Table of minimum direct gap and lattice parameter a for crystals of space group P3m1 that contain arsenic

I used VASP 6.6.1 with PBE+D3(BJ) to calculate the minimum direct gap and lattice parameter a of 10 crystals of space group P3m1 that contain arsenic, and the table lists the results.

| crystal | minimum direct gap (eV) | a (Å) |
|---|---|---|
| TiAsCl | 0.87 | 3.4563 |
| LiAsO2 | 2.29 | 3.6221 |
| Be2AsI | 2.01 | 3.7962 |
| HfAsI | 1.73 | 3.8548 |
| CuBiAsCl | 0.72 | 3.8847 |
| As2Te2ICl | 0.81 | 3.9522 |
| GaAlAs2 | 0.77 | 4.0006 |
| AlInAsP | 0.80 | 4.0593 |
| MgZnAsI | 0.55 | 4.1964 |
| Bi5AsTe5Se4 | 0.15 | 4.2212 |

A larger minimum direct gap usually goes with a smaller lattice parameter a in this table. Compared with TiAsCl, Be2AsI has a larger minimum direct gap, 2.01 eV against 0.87 eV. Its lattice parameter a, however, is larger: 3.7962 Å for Be2AsI and 3.4563 Å for TiAsCl.